Calculated work function and net spin moment per atom of films that contain iron

We calculated the work function and net spin moment per atom for 18 films that contain iron with PBEsol in VASP 6.6.1. The results are given in the table.

```
crystal,crystal structure,film,work function (eV),net moment per atom (μB)
VFeMoB4(001),–,"12 Å, V at the surface",3.77,0.276
FeCo(11-20),R-3m,3.7 Å,4.30,2.219
CrFe2(001),Fmmm,17.8 Å,4.82,1.248
FeCo2Ni3(100),C2/m,6.0 Å,5.09,1.365
FeOsMoB4(001),–,"12 Å, Os at the surface",5.31,0.076
FeCoB(010),Ima2,7.5 Å,3.97,1.026
Fe5Ni2(100),C2/m,8.2 Å,4.74,2.015
Ga2Fe3Ru3(110),–,"8 Å, Ru at the surface",4.79,0.882
Fe3Pt(111),Cu3Au type,6.4 Å,5.02,2.209
MnFeCo(100),I4mm,5.6 Å,4.08,2.306
Na2CdFeAs2(001),P-4m2,21.6 Å,2.35,0.585
CaMnFeAs2(100),I-4m2,5.7 Å,3.76,0.904
FePt(110),P4/mmm,7.6 Å,5.08,1.676
AlFe(110),–,"8 Å, Al at the surface",4.63,0.672
MnFeNiPt(11-20),R3m,5.3 Å,4.47,1.834
SrFeCuO3(010),Amm2,7.9 Å,3.60,0.667
Fe2CoRh(110),Heusler,8.2 Å,4.93,2.159
AlFe3Co2(110),P4/mmm,7.9 Å,4.85,1.751
```

Sorting the crystals by net spin moment per atom left their work function values in no recognisable order. The largest work function in the table belonged to FeOsMoB4(001), at 5.31 eV, while Na2CdFeAs2(001) had the smallest work function, at 2.35 eV.